Here we collect the longitudinal speed of sound, volume per atom and Debye temperature of 8 crystals that contain sulfur. The values come from calculations with SevenNet-0, run in SevenNet. Whether every crystal here can be made is not shown by these calculations. Some have only been described on paper.

| crystal | structure | longitudinal speed of sound (km/s) | volume per atom (Å³) | elastic Debye temperature (K) |
|---|---|---|---|---|
| La8TeSe2SO8 | C2/m | 4.6 | 21.186 | 300 |
| CsKZnS2O6 | R3m | 4.1 | 16.024 | 289 |
| Be7HgTe2S6 | P3m1 | 4.9 | 17.741 | 327 |
| FeSO4F | C2/c | 4.9 | 12.456 | 419 |
| Mg3Se2S | P3m1 | 5.0 | 25.670 | 280 |
| Hg3Se2S | I-4m2 | 2.8 | 29.550 | 126 |
| Zn3CdHgS5 | R3m | 4.2 | 22.657 | 243 |
| ZnCd2TeSeS | Pmn2_1 | 3.5 | 28.431 | 180 |

In most cases, a higher longitudinal speed of sound comes with a higher Debye temperature. Mg3Se2S and La8TeSe2SO8 break the pattern. The longitudinal speed of sound is 5.0 km/s for Mg3Se2S and 4.6 km/s for La8TeSe2SO8. The Debye temperature is 280 K for Mg3Se2S and 300 K for La8TeSe2SO8, so that of Mg3Se2S is lower. The lowest longitudinal speed of sound belongs to Hg3Se2S (2.8 km/s). The highest belongs to Mg3Se2S (5.0 km/s).